## Change in volume per atom, density of states near the Fermi level, substitution energy and distance to the site's neighbours in a set of gallium-doped crystals that contain silicon

The table below lists the change in volume per atom, density of states near the Fermi level, substitution energy and distance to the site's neighbours of 15 gallium-doped crystals that contain silicon, all calculated with r2SCAN in the unnamed plane-wave code.

<table>
<tr><th>crystal</th><th>crystal structure</th><th>defect</th><th>change in volume (%)</th><th>DOS within 0.4 eV of the Fermi level (states/eV per atom)</th><th>substitution energy (eV)</th><th>mean distance to neighbours (Å)</th></tr>
<tr><td>Y5Si3</td><td>P6_3/mcm</td><td>Ga-doped, cell of 32 atoms</td><td>0.56</td><td>0.57</td><td>0.481</td><td>3.22</td></tr>
<tr><td>Zr5Si3</td><td>P6_3/mcm</td><td>Ga-doped, cell of 32 atoms</td><td>0.45</td><td>0.48</td><td>0.640</td><td>2.95</td></tr>
<tr><td>Ta2SiGe</td><td>Imm2</td><td>Ga-doped, cell of 32 atoms</td><td>0.17</td><td>0.36</td><td>0.249</td><td>2.87</td></tr>
<tr><td>Pd2Si</td><td>P-62m</td><td>Ga-doped, cell of 27 atoms</td><td>0.59</td><td>0.24</td><td>-0.021</td><td>2.64</td></tr>
<tr><td>W3MoSi8</td><td>Cmmm</td><td>Ga-doped, cell of 36 atoms</td><td>0.45</td><td>0.14</td><td>0.531</td><td>2.64</td></tr>
<tr><td>AlCo2Si2</td><td>P-3m1</td><td>Ga-doped, cell of 45 atoms</td><td>0.61</td><td>0.36</td><td>0.593</td><td>2.58</td></tr>
<tr><td>NiPdSi</td><td>P-62m</td><td>Ga-doped, cell of 27 atoms</td><td>0.73</td><td>0.28</td><td>0.321</td><td>2.53</td></tr>
<tr><td>Ni3Pd2Pt3Si4</td><td>Pm</td><td>Ga-doped, cell of 24 atoms</td><td>0.69</td><td>0.22</td><td>0.373</td><td>2.49</td></tr>
<tr><td>NiSi</td><td>Pnma</td><td>Ga-doped, cell of 32 atoms</td><td>0.70</td><td>0.26</td><td>0.188</td><td>2.48</td></tr>
<tr><td>LaRhSi</td><td>P2_13</td><td>Ga-doped, cell of 24 atoms</td><td>0.88</td><td>0.49</td><td>0.841</td><td>2.43</td></tr>
<tr><td>Co4NiSi10</td><td>R-3m</td><td>Ga-doped, cell of 45 atoms</td><td>0.52</td><td>0.28</td><td>0.425</td><td>2.37</td></tr>
<tr><td>HfCoNiSi2</td><td>C2/m</td><td>Ga-doped, cell of 30 atoms</td><td>0.73</td><td>0.59</td><td>1.085</td><td>2.32</td></tr>
<tr><td>Si2GeSnC2</td><td>I-4m2</td><td>Ga-doped, cell of 30 atoms</td><td>-0.26</td><td>0.18</td><td>0.447</td><td>2.30</td></tr>
<tr><td>Si3Ge3Sn2C2</td><td>Cm</td><td>Ga-doped, cell of 30 atoms</td><td>-1.97</td><td>0.09</td><td>-0.725</td><td>2.08</td></tr>
<tr><td>Si8GeC7</td><td>Pm</td><td>Ga-doped, cell of 32 atoms</td><td>0.91</td><td>0.01</td><td>-0.366</td><td>2.06</td></tr>
</table>

The highest substitution energy belongs to Ga-doped HfCoNiSi2 (1.085 eV). The lowest substitution energy belongs to Ga-doped Si3Ge3Sn2C2 (-0.725 eV). As a rule of thumb for this table, the density of states near the Fermi level is higher in crystals whose substitution energy is higher.

The tendency does not hold everywhere. Compare Ga-doped W3MoSi8 and Ga-doped Ta2SiGe: the substitution energy is 0.531 eV for Ga-doped W3MoSi8 and 0.249 eV for Ga-doped Ta2SiGe, while the density of states near the Fermi level is 0.14 states/eV per atom for Ga-doped W3MoSi8 and 0.36 states/eV per atom for Ga-doped Ta2SiGe, so the density of states near the Fermi level of Ga-doped W3MoSi8 is lower. The mean substitution energy is -0.215 eV for the 3 crystals that contain carbon and 0.475 eV for those that do not. The defects considered here are neutral, with energies given for atoms exchanged with the pure elements.